I ran PET-OMAD-S calculations in UPET 0.3.1 for 10 crystals that contain indium, and the table collects the resulting density, formation energy and mean nearest-neighbour distance.

| crystal | structure | density (g/cm³) | formation energy (eV/atom) | mean nearest-neighbour distance (Å) |
|---|---|---|---|---|
| Hf2InC | P6_3/mmc | 11.668 | -0.77 | 2.4674 |
| InCu2Au | P-3m1 | 11.605 | 0.12 | 2.6708 |
| GaInTe2 | Pmn2_1 | 6.592 | -0.24 | 2.7060 |
| YAlInAs3 | I4mm | 5.779 | -0.51 | 2.6888 |
| In5As2P2N | R3m | 5.445 | -0.04 | 2.4504 |
| GaIn2SbAs4 | I-4 | 5.303 | -0.01 | 2.5613 |
| AlGa2InAs4 | Pm | 4.998 | -0.29 | 2.4756 |
| AlGaIn2P4 | Pm | 4.120 | -0.33 | 2.4011 |
| Al2Ga3InP6 | P3m1 | 3.701 | -0.40 | 2.3774 |
| Al2Ga2InP5 | I-4m2 | 3.619 | -0.42 | 2.3833 |

The mean nearest-neighbour distance is largest for GaInTe2, with 2.7060 Å, and smallest for Al2Ga3InP6, with 2.3774 Å. Crystals with a larger mean nearest-neighbour distance tend to have a higher density as well, though this is a tendency rather than a strict rule. YAlInAs3 goes against this. Its mean nearest-neighbour distance is larger than that of Hf2InC (2.6888 Å against 2.4674 Å), yet its density is lower (5.779 g/cm³ against 11.668 g/cm³). Another exception shows up when AlGa2InAs4 is compared with In5As2P2N. The mean nearest-neighbour distance of AlGa2InAs4 is larger, 2.4756 Å against 2.4504 Å, yet its density is lower: 4.998 g/cm³ for AlGa2InAs4 and 5.445 g/cm³ for In5As2P2N. With mean nearest-neighbour distances of 2.4674 Å and 2.4756 Å, Hf2InC and AlGa2InAs4 are very close in mean nearest-neighbour distance. Their densities, 11.668 g/cm³ and 4.998 g/cm³, are not.